The table below holds the elastic constant C33 and volume per atom of 14 crystals of space group P4/mmm, obtained from PBEsol calculations performed in the unnamed plane-wave code.

```
crystal	C33 (GPa)	volume per atom (Å³)
AlCu2Mo3	272.25	13.861
Al6Cu3PtRu2	209.56	13.256
In4CuPd	134.03	20.924
Ba2HfNbO6	340.69	13.945
RuW	473.91	14.544
SrCaTe2	90.23	33.716
SrZn2Ag	87.27	20.734
NbAlRu2	424.16	14.369
Ce3ZrO8	395.78	12.516
Sn2SeS	148.32	25.066
HfZn2Al	191.57	15.863
Al6Ni3PtRu2	290.25	12.702
SrCaS2	130.28	24.595
Li5MoP2N	313.45	12.290
```

The elastic constant C33 spans from 87.27 GPa for SrZn2Ag to 473.91 GPa for RuW. In most cases, the elastic constant C33 is lower where the volume per atom is larger. Compared with Al6Ni3PtRu2, RuW has a larger volume per atom, 14.544 Å³ against 12.702 Å³, and nevertheless a higher elastic constant C33, 473.91 GPa against 290.25 GPa. A mean elastic constant C33 of 102.59 GPa is found for the 3 crystals that contain strontium, against 290.36 GPa for all others.